# Data set: crystals of space group P-6m2 and their Young's modulus, elastic constant C12, elastic constant C11 and elastic constant C33

The table lists 12 crystals of space group P-6m2 together with their Young's modulus, elastic constant C12, elastic constant C11 and elastic constant C33. All values were calculated with MACE-MPA-0 in MACE.

| crystal | Young's modulus (GPa) | C12 (GPa) | C11 (GPa) | C33 (GPa) |
|---|---|---|---|---|
| TaMo3N4 | 471 | 257.42 | 615.49 | 781 |
| TiMo2N3 | 452 | 232.14 | 582.71 | 717 |
| AlGaW4C2 | 244 | 153.53 | 327.98 | 296 |
| Al2Ni3Cu | 166 | 147.34 | 286.53 | 317 |
| HfTaGaCo3 | 151 | 121.78 | 298.03 | 250 |
| Ti4AlInO2 | 182 | 97.04 | 218.07 | 270 |
| LaNi4Au | 126 | 92.05 | 167.64 | 227 |
| GaInAg2O4 | 100 | 67.84 | 153.67 | 334 |
| MgInAu2Sn | 44 | 51.25 | 74.18 | 104 |
| Fe2SbSe | 99 | 47.74 | 112.83 | 128 |
| InAgSb2 | 24 | 46.98 | 56.56 | 75 |
| LaYBe3As4 | 83 | 38.41 | 113.60 | 119 |

The highest Young's modulus in the table belongs to TaMo3N4, at 471 GPa. The lowest belongs to InAgSb2, at 24 GPa. Next we compare the elastic constant C11 with the Young's modulus. Crystals with a higher elastic constant C11 mostly have a higher Young's modulus as well.

HfTaGaCo3 and Ti4AlInO2 run against this tendency. Although HfTaGaCo3 has the higher elastic constant C11 (298.03 GPa, compared with 218.07 GPa for Ti4AlInO2), its Young's modulus of 151 GPa is lower than the 182 GPa of Ti4AlInO2. Some crystals here contain indium, namely 4 of them. Their Young's modulus averages 88 GPa. The rest average 224 GPa.